**Calculated density, band gap and mean nearest-neighbour distance of crystals that contain sulfur**

Table 1 gives calculated values of density, band gap and mean nearest-neighbour distance for 11 crystals that contain sulfur. The calculations used AM05 and were run in ABINIT. The mean atomic mass is included for reference. It is obtained from the formula rather than computed.

```
crystal     structure  mean atomic mass (u)  density (g/cm³)  band gap (eV)  mean nearest-neighbour distance (Å)
BeS          wurtzite                  20.5            2.397           3.53                                 2.10
ZnS       zinc blende                  48.7            4.194           2.16                                 2.32
Li2S     antifluorite                  15.3            1.655           3.33                                 2.46
CdS          wurtzite                  72.2            4.804           1.17                                 2.53
MgS         rock salt                  28.2            2.675           2.77                                 2.60
Mg2SeS         P4/mmm                  39.9            3.497           2.14                                 2.66
GeS         rock salt                  52.3            4.573           0.00                                 2.67
PbS         rock salt                 119.6            7.650           0.31                                 2.96
SrS         rock salt                  59.8            3.689           2.40                                 3.00
Sr2SeS         P4/mmm                  71.6            4.160           2.25                                 3.06
Rb2S     antifluorite                  67.7            2.841           2.07                                 3.38
```

Crystals with a larger band gap tend to have a lower density. The trend does not hold for Sr2SeS relative to Rb2S. The band gap is larger for Sr2SeS (2.25 eV) than for Rb2S (2.07 eV). The density of Sr2SeS (4.160 g/cm³) is nonetheless higher than that of Rb2S (2.841 g/cm³).

Measured band gaps are usually larger than those obtained with AM05.